The table below lists the band gap and effective hole mass of 15 crystals of space group Imm2, as calculated with r2SCAN in VASP.

```
crystal	band gap (eV)	hole mass (mₑ)
Al2In6Sb2As5P	0.329	0.09
MgZn2Te3	2.123	0.30
Zn5SeS4	2.389	0.42
Si4GeSn	0.377	0.18
YAl3InN5	1.909	0.49
MgCd2SeS2	2.065	0.50
SrSn6N8	1.944	2.08
Mg6Zn2Te7Se	1.001	0.38
Cd3Te2Se	0.982	0.22
Cd2HgTe2S	0.470	0.15
Al2B3As2P3	0.475	0.28
Si3Ge5Sn2	0.478	0.10
Mg4Cd3O7	1.689	1.50
Al2GaAs3	1.788	0.22
Al4Ag3AuO8	1.163	0.53
```

Of the crystals in the table, Zn5SeS4 has the largest band gap, at 2.389 eV, and Al2In6Sb2As5P the smallest band gap, at 0.329 eV. The two properties tend to move together: where the effective hole mass is larger, the band gap is usually larger too. One exception is Mg4Cd3O7 compared with MgZn2Te3. Although the effective hole mass of Mg4Cd3O7 is larger, at 1.50 mₑ against 0.30 mₑ, its band gap of 1.689 eV is smaller than the 2.123 eV of MgZn2Te3.